This table gives the mean nearest-neighbour distance and density of 14 crystals that contain aluminium. The values come from rVV10 calculations run in the unnamed plane-wave code. Unlike the other columns, the mean atomic mass is fixed by the formula.

```json
[
  {"crystal": "Al3B4N7", "structure": "Cm", "mean nearest-neighbour distance (Å)": 1.53, "mean atomic mass (u)": 15.87, "density (g/cm³)": 2.356},
  {"crystal": "AlBN2", "structure": "C2/m", "mean nearest-neighbour distance (Å)": 1.54, "mean atomic mass (u)": 16.45, "density (g/cm³)": 2.377},
  {"crystal": "Al2Si4O11", "structure": "P-1", "mean nearest-neighbour distance (Å)": 1.64, "mean atomic mass (u)": 20.13, "density (g/cm³)": 2.537},
  {"crystal": "YAlBN3", "structure": "P-3m1", "mean nearest-neighbour distance (Å)": 1.87, "mean atomic mass (u)": 28.12, "density (g/cm³)": 3.311},
  {"crystal": "AlBP2", "structure": "P-6m2", "mean nearest-neighbour distance (Å)": 2.11, "mean atomic mass (u)": 24.93, "density (g/cm³)": 1.891},
  {"crystal": "Sc2AlN3", "structure": "P-3m1", "mean nearest-neighbour distance (Å)": 2.18, "mean atomic mass (u)": 26.49, "density (g/cm³)": 4.145},
  {"crystal": "AlBAs2", "structure": "P-6m2", "mean nearest-neighbour distance (Å)": 2.21, "mean atomic mass (u)": 46.91, "density (g/cm³)": 3.172},
  {"crystal": "AlCl3", "structure": "R-3", "mean nearest-neighbour distance (Å)": 2.35, "mean atomic mass (u)": 33.33, "density (g/cm³)": 2.477},
  {"crystal": "AlBSb2", "structure": "P-6m2", "mean nearest-neighbour distance (Å)": 2.43, "mean atomic mass (u)": 70.33, "density (g/cm³)": 3.902},
  {"crystal": "AlSe", "structure": "C2/m", "mean nearest-neighbour distance (Å)": 2.49, "mean atomic mass (u)": 52.98, "density (g/cm³)": 3.316},
  {"crystal": "AlInSe2", "structure": "Cm", "mean nearest-neighbour distance (Å)": 2.53, "mean atomic mass (u)": 74.94, "density (g/cm³)": 4.604},
  {"crystal": "Al4RhRu3", "structure": "Im-3m", "mean nearest-neighbour distance (Å)": 2.61, "mean atomic mass (u)": 64.26, "density (g/cm³)": 7.774},
  {"crystal": "Al2Bi2Te3S3", "structure": "Pm", "mean nearest-neighbour distance (Å)": 2.66, "mean atomic mass (u)": 95.09, "density (g/cm³)": 5.701},
  {"crystal": "Zr2AlRh4As", "structure": "R-3m", "mean nearest-neighbour distance (Å)": 2.67, "mean atomic mass (u)": 87.00, "density (g/cm³)": 8.744}
]
```

A larger mean nearest-neighbour distance tends to go with a higher mean atomic mass. The rule does not hold for every pair. Against the trend, the mean atomic mass of AlBP2 is lower than that of YAlBN3, at 24.93 u against 28.12 u. This holds although the mean nearest-neighbour distance of AlBP2 is larger, at 2.11 Å against 1.87 Å.